Comparing point defects in crystals that contain sulfur by gap between filled and empty levels and defect formation energy

The table below lists the gap between filled and empty levels and defect formation energy of 9 point defects in crystals that contain sulfur, all calculated with PBEsol in VASP 6.6.1.

```
crystal     crystal structure                                                                                          defect  gap between filled and empty levels (eV)  defect formation energy (eV)
Zr2SN2               P6_3/mmc                                                                    Zr vacancy, cell of 39 atoms                                     0.000                         11.54
V2SiS2N2                P-6m2                                                               Si interstitial, cell of 29 atoms                                     0.000                          7.20
Y2Se2S                  P-6m2               Y vacancy (6-fold site), −1% biaxial strain in the (0001) plane, cell of 34 atoms                                     0.000                          6.29
TiS2                    Fd-3m                                                                    Ti vacancy, cell of 23 atoms                                     0.000                          3.32
ZrTiSn2S8                C2/m                                                                    Sn vacancy, cell of 23 atoms                                     0.308                          2.35
Ge2TeS                     Pm                                                                    Te vacancy, cell of 31 atoms                                     0.171                          1.50
Ge3Sn3Te5S                 P1                                       S-on-Sn antisite (next to 2 S and 4 Te), cell of 24 atoms                                     0.000                          1.33
Sn2SO3                   R-3m                                                               Sn interstitial, cell of 25 atoms                                     0.448                          1.24
ZnHgS2                     Cm  S vacancy (next to 3 Hg and 1 Zn), +0.5% biaxial strain in the (10-10) plane, cell of 31 atoms                                     1.419                          0.80
```

The gap between filled and empty levels and the defect formation energy pull in opposite directions for most of these crystals, a larger gap between filled and empty levels generally coming with a lower defect formation energy. The trend is not without exceptions. The gap between filled and empty levels of the Sn vacancy in ZrTiSn2S8 is larger than that of the S-on-Sn antisite in Ge3Sn3Te5S, 0.308 eV compared with 0.000 eV, but the defect formation energy of the Sn vacancy in ZrTiSn2S8 is higher: 2.35 eV against 1.33 eV. Energies are quoted for neutral defects, with the pure elements serving as the source and sink of atoms.